We look at 17 crystals of four elements. Their density of states near the Fermi level and Fermi velocity were calculated with TPSS. The code was VASP 6.6.1. The crystal structures were relaxed beforehand with r2SCAN. Unlike the other columns, the mean atomic mass is not computed. The formula gives it.

| crystal | structure | DOS within 0.2 eV of the Fermi level (states/eV per atom) | mean Fermi velocity (×10⁵ m/s) | mean atomic mass (u) |
|---|---|---|---|---|
| ZrHfCN | R3m | 0.242 | 8.54 | 74 |
| BaPbNCl | Pmm2 | 0.276 | 3.83 | 98 |
| ZrTiCN | R3m | 0.306 | 6.60 | 41 |
| HfNbCN | R3m | 0.333 | 6.73 | 74 |
| TiWCN | R3m | 0.335 | 6.23 | 64 |
| ZrNbCN | R3m | 0.335 | 6.62 | 53 |
| ZrHfSiC | R3m | 0.361 | 5.74 | 77 |
| AlCuAgPt | Pmmm | 0.365 | 7.28 | 98 |
| TiMoCN | R3m | 0.390 | 5.27 | 42 |
| ZrHfSiGe | Pmmm | 0.408 | 4.39 | 93 |
| HfTiSiC | R3m | 0.410 | 4.74 | 67 |
| ZrVCN | R3m | 0.453 | 3.98 | 42 |
| TaNbCN | Pmm2 | 0.549 | 3.61 | 75 |
| ZrMoSiGe | Pmmm | 0.554 | 5.50 | 72 |
| HfTaSiC | R3m | 0.641 | 3.97 | 100 |
| NbVCN | Pmm2 | 0.714 | 2.67 | 42 |
| LuYZrTa | Pmm2 | 1.050 | 2.42 | 134 |

Compare Fermi velocity and density of states near the Fermi level. In most cases, the crystal with the higher Fermi velocity has the lower density of states near the Fermi level. Compare AlCuAgPt with BaPbNCl. AlCuAgPt has the higher Fermi velocity: 7.28 ×10⁵ m/s against 3.83 ×10⁵ m/s. Its density of states near the Fermi level is higher, though: 0.365 states/eV per atom against 0.276 states/eV per atom. Compare also ZrMoSiGe with ZrHfSiGe. The Fermi velocity is higher for ZrMoSiGe (5.50 ×10⁵ m/s) than for ZrHfSiGe (4.39 ×10⁵ m/s). The density of states near the Fermi level of ZrMoSiGe (0.554 states/eV per atom) is nevertheless higher than that of ZrHfSiGe (0.408 states/eV per atom). The Fermi velocity ranges from 2.42 ×10⁵ m/s for LuYZrTa to 8.54 ×10⁵ m/s for ZrHfCN.